This table holds the densities that I calculated for 12 crystals of space group R-3m. The calculations were done with AM05 in VASP 6.6.1. Unlike the other values, the mean atomic mass follows from the formula alone.

```
crystal     density (g/cm³)  mean atomic mass (u)
Li4GaIn2Sb              5.0                    56
AlCu                    5.7                    45
ScGaN2                  5.8                    36
Ti2AsC                  5.8                    46
Li4GaIn2Bi              5.8                    67
BePbS2                  6.4                    70
Zn2GaIn3O8              6.5                    48
Sb                      6.7                   122
AlAg                    6.9                    67
CuRu                   10.9                    82
AgRu                   11.8                   104
CoPtO2                 11.8                    72
```

The mean density is 5.8 g/cm³ for the 4 crystals that contain gallium and 8.2 g/cm³ for those that do not. In most cases I see a higher mean atomic mass go along with a higher density. An exception is ScGaN2: its density (5.8 g/cm³) is higher than that of Li4GaIn2Sb (5.0 g/cm³), yet its mean atomic mass (36 u) is lower than that of Li4GaIn2Sb (56 u). Why is Li4GaIn2Sb less dense than ScGaN2 when its atoms are heavier? They take up more room, 18.53 Å³ per atom compared with 10.29 Å³, and density is mean atomic mass over volume per atom.